This table holds calculated defect formation energy and gap between filled and empty levels for 13 point defects in crystals that contain oxygen. The method was r2SCAN, run in VASP.

| crystal | crystal structure | defect | defect formation energy (eV) | gap between filled and empty levels (eV) |
|---|---|---|---|---|
| AlGa2InO6 | R3 | O interstitial, cell of 41 atoms | 2.497 | 2.93 |
| TiO2 | P4_2/mnm | O interstitial, cell of 25 atoms | 2.100 | 2.45 |
| MgRh2O4 | spinel | O vacancy, cell of 27 atoms | 3.567 | 1.16 |
| CaMo2PbO8 | I-4 | O vacancy (site 2 of 2), cell of 23 atoms | 5.161 | 1.03 |
| La3SO3 | R-3 | Cu interstitial, cell of 29 atoms | 0.771 | 0.37 |
| WMoO6 | P4mm | F interstitial, cell of 33 atoms | 0.394 | 0.13 |
| Sr3P2O8 | R-3m | Sr vacancy (6-fold site), cell of 51 atoms | 11.476 | 0.03 |
| Ti3O | P-31c | B interstitial, cell of 49 atoms | -0.670 | 0.00 |
| Cd2SnO4 | spinel | Cd vacancy, cell of 27 atoms | 5.871 | 0.00 |
| HfGe2SnO8 | I-4 | H interstitial, cell of 25 atoms | 2.120 | 0.00 |
| Cs3NbO8 | I-42m | Cs vacancy (8-fold site), cell of 47 atoms | 4.277 | 0.00 |
| ZrSeO | P4/nmm | H interstitial, cell of 25 atoms | 2.220 | 0.00 |
| Ba2ZnMoO6 | Fm-3m | Mo vacancy, cell of 39 atoms | 16.929 | 0.00 |

The defect formation energy and the gap between filled and empty levels are not clearly related here. The defect formation energy is almost equal for the O interstitial in TiO2 (2.100 eV) and the H interstitial in HfGe2SnO8 (2.120 eV). The gap between filled and empty levels is not: 2.45 eV for the O interstitial in TiO2, 0.00 eV for the H interstitial in HfGe2SnO8.

The defects are neutral. Their energies are for atoms exchanged with the pure elements.